The rows hold 14 crystals that contain indium. Their density, formation energy and volume per atom are calculated values, obtained with rev-vdW-DF2 in VASP 6.6.1. The mean atomic mass was not computed. It is read off the chemical formula.

```
crystal	density (g/cm³)	mean atomic mass (u)	formation energy (eV/atom)	volume per atom (Å³)
Sc6In2O (Fm-3m)	4.813	57.3	-1.01	19.76
ScInAsI (P-6m2)	4.668	90.4	-0.67	32.16
AlIn3Se4 (P1)	4.985	85.9	-0.55	28.62
ScInGeTe4 (R3m)	5.936	106.1	-0.52	29.68
GaInSe2 (I4/mcm)	5.548	85.6	-0.50	25.63
GaIn7TeSe7 (P3m1)	5.391	97.1	-0.45	29.91
In2TeSe (P3m1)	5.499	109.1	-0.37	32.93
GaInTe2 (I4/mcm)	6.100	109.9	-0.29	29.93
In3SbTe6 (Pm)	6.507	123.2	-0.22	31.44
InGe2SbTe5 (P-3m1)	6.293	113.3	-0.13	29.90
GaIn2N3 (Cmcm)	6.852	56.9	-0.01	13.79
In5Cu2Ag5 (P3m1)	8.705	103.4	0.11	19.72
InB5P6 (Amm2)	2.823	29.6	0.26	17.39
InAuH4 (Cmmm)	6.822	52.6	0.34	12.81
```

In2TeSe has the largest volume per atom in the table, 32.93 Å³. InAuH4 has the smallest volume per atom, 12.81 Å³. Where the mean atomic mass is higher, the volume per atom is mostly larger too.

Compare InGe2SbTe5 with ScInAsI. The mean atomic mass is 113.3 u for InGe2SbTe5 and 90.4 u for ScInAsI. The volume per atom is 29.90 Å³ and 32.16 Å³. So InGe2SbTe5 has the higher mean atomic mass and yet the smaller volume per atom. In5Cu2Ag5 and AlIn3Se4 are another exception. In5Cu2Ag5 has the higher mean atomic mass, 103.4 u against 85.9 u. Yet its volume per atom is smaller, 19.72 Å³ against 28.62 Å³. Split the table. The 6 crystals that contain tellurium average 30.63 Å³ in volume per atom, the remaining ones 21.23 Å³.